I calculated the defect formation energy and maximum gap near the Fermi level of 13 germanium vacancies with PBEsol, using Quantum ESPRESSO, and the values are collected in the table below.

```
crystal    crystal structure                                                                defect  defect formation energy (eV)  max. gap near the Fermi level (eV)
Li4GeO4                 Cmcm                                          Ge vacancy, cell of 35 atoms                          12.5                                3.36
YNbGe2O8                 I-4                            Ge vacancy (site 2 of 2), cell of 23 atoms                          10.6                                2.23
SiGe3N4O2                 P1                            Ge vacancy (site 1 of 3), cell of 29 atoms                          10.3                                2.05
TiGeO4                I4_1/a                                          Ge vacancy, cell of 23 atoms                          10.7                                1.91
Ge2N2O                Cmc2_1                                          Ge vacancy, cell of 29 atoms                          10.2                                1.84
ZnCdGe2O6                 R3                            Ge vacancy (site 2 of 2), cell of 39 atoms                          10.2                                1.56
SiGe5N8                  I-4                            Ge vacancy (site 2 of 2), cell of 27 atoms                           8.4                                1.49
MgTi2GeO6                 R3                                          Ge vacancy, cell of 39 atoms                          -0.6                                1.45
Ge2SeS                     –            Ge vacancy (next to 2 S and 1 Se), sheet, cell of 31 atoms                           0.9                                0.98
MnGeO3                   R-3                                          Ge vacancy, cell of 39 atoms                           1.9                                0.43
MgGeN2                  P3m1  Ge vacancy, +2% biaxial strain in the (0001) plane, cell of 35 atoms                           6.5                                0.40
Ge3Sn3N8                 P-6                                          Ge vacancy, cell of 27 atoms                           7.2                                0.35
GeTe                     R3m                                          Ge vacancy, cell of 31 atoms                           0.7                                0.32
```

The Ge vacancy in Li4GeO4 comes out on top in defect formation energy at 12.5 eV, while the Ge vacancy in MgTi2GeO6 sits at the bottom with -0.6 eV. I see a general trend: a larger maximum gap near the Fermi level usually comes with a higher defect formation energy.

An exception I noticed is the Ge vacancy in MgTi2GeO6: its maximum gap near the Fermi level of 1.45 eV is above the 0.35 eV of the Ge vacancy in Ge3Sn3N8, but its defect formation energy, -0.6 eV, is lower than the 7.2 eV I get for the Ge vacancy in Ge3Sn3N8. I see this again for the Ge vacancy in Ge2SeS against the Ge vacancy in MgGeN2. The values of 0.98 eV and 0.40 eV make the Ge vacancy in Ge2SeS the one with the larger maximum gap near the Fermi level, whereas its defect formation energy, at 0.9 eV, is lower than the value for the Ge vacancy in MgGeN2, 6.5 eV. I treated the defects as neutral and took the pure elements as the source and sink of exchanged atoms.